# Point defects in crystals that contain zirconium: distance to the site's neighbours and change in volume per atom from calculation

The table below lists the distance to the site's neighbours and change in volume per atom of 10 point defects in crystals that contain zirconium, all calculated with MACE-MPA-0 in MACE 0.3.16.

```
crystal     crystal structure                                               defect  mean distance to neighbours (Å)  change in volume (%)
Zr                       Cmcm  3.12% Ca, −1.5% biaxial strain in the (10-10) plane                            3.269                 0.574
Zr2Ag                  I4/mmm                                             11.1% In                            3.125                 0.584
ZrNi2             cubic Laves                                               25% Ti                            2.872                -2.365
ZrCuSi2                P4/nmm                                             12.5% Ta                            2.846                -1.396
ZrPd7As2               I4/mmm                           Ta-doped, cell of 50 atoms                            2.811                -0.460
ZrHfN2                  P-6m2                                               25% Se                            2.786                15.613
ZrN                      Cmcm   12.5% C, −1.5% biaxial strain in the (11-20) plane                            2.279                 0.374
ZrHf3Nb4N8              P-6m2                            B-doped, cell of 32 atoms                            2.269                 1.082
ZrHfTiN3                 Imm2                                              6.67% C                            2.219                 0.237
Zr3Ge3N8                 R-3m                            O-doped, cell of 28 atoms                            2.182                 0.152
```

The smallest change in volume per atom is found for ZrNi2 with 25% Ti (-2.365 %), the largest change in volume per atom for ZrHfN2 with 25% Se (15.613 %). Here the change in volume per atom and the distance to the site's neighbours appear to be largely unrelated. Splitting the table into the 3 crystals that contain hafnium and the rest gives mean values of change in volume per atom of 5.644 % and -0.362 %, respectively.